We calculate density and volume per atom for 9 crystals that contain mercury with PET-MAD-S 1.6, using UPET 0.3.1, and list them below.

```
crystal      structure  density (g/cm³)  volume per atom (Å³)
MgZnCdHgS4          P3             4.72                 23.37
Zn2CdHgSe4        Pmm2             6.11                 25.82
Zn5Hg3Se8           Pm             6.43                 25.20
MgHg4S5          I-4m2             6.45                 25.41
ZnHgTeS            R3m             6.50                 27.19
Cd5Hg5Se8S2         Cm             6.57                 28.59
Hg3Pb2S5         I-4m2             6.61                 29.54
HgCdSe2             Cm             6.67                 29.33
CdHg2SnTe4        Pmmm             8.11                 29.25
```

The density ranges from 4.72 g/cm³ for MgZnCdHgS4 to 8.11 g/cm³ for CdHg2SnTe4. Across the table, densities and volumes per atom mostly rise together. Compare CdHg2SnTe4 with Hg3Pb2S5: the density of CdHg2SnTe4 is higher at 8.11 g/cm³ (against 6.61 g/cm³), but its volume per atom of 29.25 Å³ is smaller than the 29.54 Å³ of Hg3Pb2S5. The density follows from two numbers: mean atomic mass in u and volume per atom in Å³. Their ratio, times 1.6605, gives the density in g/cm³. Averaged over the 4 crystals that contain zinc, the density is 5.94 g/cm³. The others average 6.88 g/cm³.